**Density and effective hole mass for crystals that contain fluorine**

For 8 crystals that contain fluorine I ran optB88-vdW calculations in CP2K. The table shows the resulting density and effective hole mass.

```
crystal,structure,density (g/cm³),hole mass (mₑ)
Cs2PtH3F3,Fmm2,5.057,3.677
HgF2,fluorite,8.887,2.695
CaF2,fluorite,3.144,2.003
MgBrF,P6_3/mmc,2.832,1.713
Ti3Br4Cl2F6,C2/m,2.985,1.420
AuAsF4,Cmmm,5.749,0.960
HfNF,Pmn2_1,8.676,0.864
Sn2PF,Pmn2_1,4.673,0.642
```

I can't see any clear relation between the effective hole mass and the density in this table. Cs2PtH3F3 has the largest effective hole mass in the table at 3.677 mₑ, and Sn2PF has the smallest effective hole mass at 0.642 mₑ.